Using PBEsol calculations run in VASP 6.6.1, the density of states near the Fermi level, band gap and lattice thermal conductivity at 300 K were determined for 7 crystals of space group R3m. The results are shown below.

| crystal | DOS within 0.2 eV of the Fermi level (states/eV per atom) | band gap (eV) | lattice thermal conductivity at 300 K (W/(m K)) |
|---|---|---|---|
| Cd5Te2Se2S | 0.2 | 0.0 | 3.71 |
| AlInSbAs | 0.4 | 0.0 | 16.31 |
| Si3Ge4Sn | 0.1 | 0.0 | 25.80 |
| CuGeAsSe | 0.2 | 0.0 | 13.57 |
| AlInBi2 | 0.1 | 0.0 | 4.31 |
| AlGaBi2 | 0.1 | 0.0 | 12.36 |
| CuGeAsTe | 0.3 | 0.0 | 10.56 |

No clear relation between the density of states near the Fermi level and the lattice thermal conductivity at 300 K is apparent in this table. Of the crystals listed, Si3Ge4Sn has the highest lattice thermal conductivity at 300 K (25.80 W/(m K)), while the lowest lattice thermal conductivity at 300 K belongs to Cd5Te2Se2S (3.71 W/(m K)).